### Calculated formation energy, minimum direct gap and mean nearest-neighbour distance for crystals of space group P6_3/mmc

We start from a table of 9 crystals of space group P6_3/mmc. The columns give the formation energy, minimum direct gap and mean nearest-neighbour distance, which were obtained from PW91 calculations run in SIESTA. The mean atomic mass needs no calculation of the electronic structure. The formula is enough to give it.

```
crystal	mean atomic mass (u)	formation energy (eV/atom)	minimum direct gap (eV)	mean nearest-neighbour distance (Å)
NaNbO2	37	-2.36	1.599	2.2112
AlCuO2	31	-2.11	2.547	1.8942
InCuO2	53	-1.13	0.493	1.9470
AlInO3	38	-2.30	2.314	1.9644
GaCuO2	41	-1.33	1.414	1.9109
ScInO3	42	-2.59	2.082	2.1048
GaInO3	47	-1.73	1.325	2.0253
K3P	37	-0.35	0.346	3.3131
K3Sb	60	-0.52	0.469	3.5475
```

Reading down the minimum direct gap column, AlCuO2 has the largest value at 2.547 eV, and K3P has the smallest at 0.346 eV. Comparing the columns, crystals with a larger minimum direct gap mostly have a lower formation energy. An exception appears with AlCuO2 and NaNbO2. Although AlCuO2 has the larger minimum direct gap (2.547 eV against 1.599 eV), its formation energy of -2.11 eV/atom is higher than the -2.36 eV/atom of NaNbO2. The series AlCuO2 2.547 eV, GaCuO2 1.414 eV, InCuO2 0.493 eV changes only one element, moving down a group, and the minimum direct gap decreases every time.